Calculated maximum atomic spin moment and density of states near the Fermi level of oxygen vacancies

Here we list 6 oxygen vacancies together with their maximum atomic spin moment and density of states near the Fermi level. The values are results of PBEsol calculations that we run in SIESTA 5.4.2. We take the structures from an earlier relaxation with r2SCAN.

```
crystal	crystal structure	defect	max. spin moment of an atom (μB)	DOS within 0.4 eV of the Fermi level (states/eV per atom)
CaMn2Si4O12	C2	O vacancy (site 3 of 6), cell of 37 atoms	4.1	0.10
Ba3FeBi2O9	P-3m1	O vacancy (next to 1 Fe), cell of 29 atoms	3.6	0.10
HfTi2VO8	Cmm2	O vacancy (site 4 of 4), cell of 23 atoms	1.6	0.30
Mn2ZnO6	P-31m	O vacancy, cell of 26 atoms	2.4	0.39
TaNbV2O8	Cmm2	O vacancy (site 1 of 4), cell of 23 atoms	2.2	0.40
TiNbRu2O8	Cmmm	O vacancy (next to 1 Nb, 1 Ru and 1 Ti), cell of 23 atoms	1.6	0.54
```

The table shows a tendency for maximum atomic spin moment to fall where density of states near the Fermi level rises. One departure is seen for the O vacancy in TaNbV2O8, whose density of states near the Fermi level of 0.40 states/eV per atom is higher than the 0.30 states/eV per atom of the O vacancy in HfTi2VO8, while its maximum atomic spin moment of 2.2 μB is larger than the 1.6 μB of the O vacancy in HfTi2VO8.